## A table of mean nearest-neighbour distance, elastic constant C13 and elastic constant C12 for crystals of three elements

We calculated the mean nearest-neighbour distance, elastic constant C13 and elastic constant C12 of 13 crystals of three elements with PET-OMat-S, using UPET, and collected the results in the table below.

```
crystal,structure,mean nearest-neighbour distance (Å),C13 (GPa),C12 (GPa)
FeCoNi2,I-4m2,2.4859,153.92,137
HfTiRu3,P4mm,2.6549,141.69,137
NiRuSi4,R-3m,2.3816,123.95,132
VSiC2,R3m,1.9132,110.52,120
ZrGeN2,P4/mmm,2.3009,105.19,116
Ga2Cu2Pt,R3m,2.6161,90.57,106
Ga5In3N8,P3m1,1.9988,75.74,88
Fe2GeSn,P-6m2,2.5265,42.44,73
GeSnN2,R3m,1.9718,-0.82,63
Al5In2N7,I-4m2,1.9535,135.10,50
MgSiAs2,P3m1,2.4094,31.27,45
Mg2In3Ag3,P-6m2,2.9899,45.86,40
GaHgRe2,P4/mmm,2.6904,56.20,15
```

The largest mean nearest-neighbour distance belongs to Mg2In3Ag3 (2.9899 Å), the smallest mean nearest-neighbour distance to VSiC2 (1.9132 Å). Knowing the elastic constant C12 of a crystal in this table says little about its mean nearest-neighbour distance.